# Films with (010) faces that contain nitrogen: band gap, density of states near the Fermi level and surface energy

This table holds calculated band gap, density of states near the Fermi level and surface energy for 14 films with (010) faces that contain nitrogen. The method is r2SCAN, and the program is GPAW 26.7.0.

| crystal | crystal structure | film | band gap (eV) | DOS within 0.2 eV of the Fermi level (states/eV per atom) | surface energy (J/m²) |
|---|---|---|---|---|---|
| HfTiN2(010) | Pmmn | 6.6 Å | 0.0 | 0.36 | 1.556 |
| ScTi2N3(010) | Immm | 8.6 Å | 0.0 | 0.33 | 1.399 |
| BaN2(010) | C2/c | 6.5 Å | 0.0 | 0.54 | 0.629 |
| Hf2NbVN4(010) | Cm | 7.8 Å | 0.0 | 0.39 | 2.691 |
| ZrTiNbN3(010) | Imm2 | 6.6 Å | 0.0 | 0.36 | 1.482 |
| Ta2NbCN2(010) | Amm2 | 18.3 Å | 0.0 | 0.32 | 3.365 |
| Ti2Mo2CN(010) | Imm2 | 8.4 Å | 0.0 | 0.77 | 2.058 |
| ZrHfN2(010) | C2/m | 7.9 Å | 0.0 | 0.52 | 2.653 |
| Ti2CN(010) | Cmmm | 17.0 Å | 0.0 | 0.28 | 1.566 |
| Ta5NbC3N3(010) | Amm2 | 9.1 Å | 0.0 | 0.39 | 3.367 |
| HfTiN(010) | Cmmm | 14.9 Å | 0.0 | 0.70 | 2.790 |
| HfTiCrN3(010) | Imm2 | 8.6 Å | 0.0 | 0.22 | 1.285 |
| Ti3MoN2(010) | Imm2 | 8.3 Å | 0.0 | 0.79 | 2.003 |
| Ta2MoCN2(010) | Amm2 | 18.2 Å | 0.0 | 0.32 | 3.534 |

Here surface energy says little about density of states near the Fermi level.